# Density of states near the Fermi level and degree of spin polarisation near the Fermi level for a set of crystals that contain ruthenium

For 7 crystals that contain ruthenium, density of states near the Fermi level and degree of spin polarisation near the Fermi level were calculated with PBE using FLEUR MaX-R8.1. The results are given below. The mean atomic mass follows directly from the composition and is not a calculation result.

```
crystal	structure	mean atomic mass (u)	DOS within 0.2 eV of the Fermi level (states/eV per atom)	degree of spin polarisation (%)
Co2NiRu	Pmm2	69.4	1.2	7
Al3CoPtRu	P4mm	72.7	0.3	8
RuPbSO2	P4/mmm	74.5	0.7	10
FeNi4Ru3	R-3m	74.2	1.5	15
Ba2TiRuO6	P4/mmm	52.0	0.4	18
MnRuSn4	I422	105.1	0.5	24
SrRuO3	I4/mcm	47.3	0.5	33
```

The highest degree of spin polarisation near the Fermi level in the table belongs to SrRuO3 (33 %), the lowest to Co2NiRu (7 %). No clear relation between degree of spin polarisation near the Fermi level and density of states near the Fermi level is seen in this table.